For 13 crystals of space group P-43m, the Young's modulus, Debye temperature and longitudinal speed of sound were calculated with PBEsol, using VASP 6.6.1, and are given in the following table.

```
crystal,Young's modulus (GPa),elastic Debye temperature (K),longitudinal speed of sound (km/s)
Mg3Ag2Te4,29.22,158.9,3.365
Mg3Ag2Se4,33.90,190.1,3.853
Mn4Se3S,35.68,204.9,3.553
Cd3HgTe4,37.49,152.4,3.077
Mg3ZnS4,56.60,344.0,5.970
Zn4Se3S,77.60,288.1,4.593
Mg4Cu4Sn3Sb,99.93,317.7,4.609
Ga3AlAs4,105.01,341.8,5.080
Al3InP4,106.50,437.9,6.672
Ga4AsP3,125.57,404.0,5.755
Ga4P3N,145.36,453.5,6.229
GaIn3N4,162.53,413.9,5.786
Nb4Fe4SbAs3,253.16,454.9,6.270
```

Crystals with a higher Debye temperature tend to have a higher Young's modulus as well. A counterexample is provided by Mg3Ag2Se4 and Cd3HgTe4. The Debye temperature is 190.1 K for Mg3Ag2Se4 and 152.4 K for Cd3HgTe4, so that of Mg3Ag2Se4 is higher. The Young's modulus is 33.90 GPa for Mg3Ag2Se4 and 37.49 GPa for Cd3HgTe4, so that of Mg3Ag2Se4 is lower. Likewise, Mg3ZnS4 has a higher Debye temperature than Mg4Cu4Sn3Sb, at 344.0 K compared with 317.7 K, but the Young's modulus of Mg3ZnS4 (56.60 GPa) is lower than that of Mg4Cu4Sn3Sb (99.93 GPa).